### Debye temperature, lattice parameter a and elastic constant C12 for crystals of the CsCl type

Listed below are 11 crystals of the CsCl type with their Debye temperature, lattice parameter a and elastic constant C12. All values were calculated with PET-MAD-S 1.6, using UPET 0.3.1.

```
crystal  elastic Debye temperature (K)  a (Å)  C12 (GPa)
TiOs                               366  3.089      115.0
HfOs                               318  3.245       98.3
ZrOs                               304  3.272       96.9
YCd                                248  3.738       52.8
LaMg                               205  3.982       29.5
LaZn                               171  3.743       37.4
KBr                                154  3.985        3.0
CsBr                               144  4.324        5.5
TlCl                               135  3.839       15.6
InI                                122  4.226       11.8
LaAg                               118  3.796       49.4
```

A larger lattice parameter a tends to go with a lower elastic constant C12, though not in every case. Not every pair follows the tendency. LaMg has a larger lattice parameter a than TlCl (3.982 Å and 3.839 Å), but its elastic constant C12 is higher (29.5 GPa and 15.6 GPa). Mean elastic constant C12: 103.4 GPa for the 3 crystals that contain osmium, 25.6 GPa for the rest.